The table below lists the band gaps of 11 crystals of space group Pmc2_1, calculated at the LDA level with GPAW. Relaxed structures from r2SCAN served as the starting point for these calculations. The mean atomic mass column comes from the formula alone and involves no calculation.

| crystal | band gap (eV) | mean atomic mass (u) |
|---|---|---|
| CdTiO3 | 2.274 | 41.7 |
| ZnBeSe2 | 2.165 | 58.1 |
| HfSiC2 | 0.176 | 57.6 |
| Pt2SiGe | 0.000 | 122.7 |
| In2AsP | 0.000 | 83.9 |
| TiSiC2 | 0.441 | 25.0 |
| ZnBeTe2 | 1.780 | 82.4 |
| ZnBeS2 | 3.118 | 34.6 |
| GaInSbAs | 0.000 | 95.3 |
| GaInAsN | 0.000 | 68.4 |
| In2PN | 0.000 | 68.7 |

Broadly, mean atomic mass and band gap move in opposite directions: where the mean atomic mass is higher, the band gap is usually smaller. CdTiO3 and TiSiC2 are an exception: the mean atomic mass of CdTiO3 is higher (41.7 u against 25.0 u), but its band gap of 2.274 eV is larger than that of TiSiC2 (0.441 eV). The comparison of ZnBeTe2 with HfSiC2 also runs counter to the pattern. The mean atomic mass is higher for ZnBeTe2 (82.4 u against 57.6 u), whereas the band gap of ZnBeTe2 is larger (1.780 eV against 0.176 eV). The 3 crystals that contain beryllium have a mean band gap of 2.354 eV, against 0.361 eV for the remainder.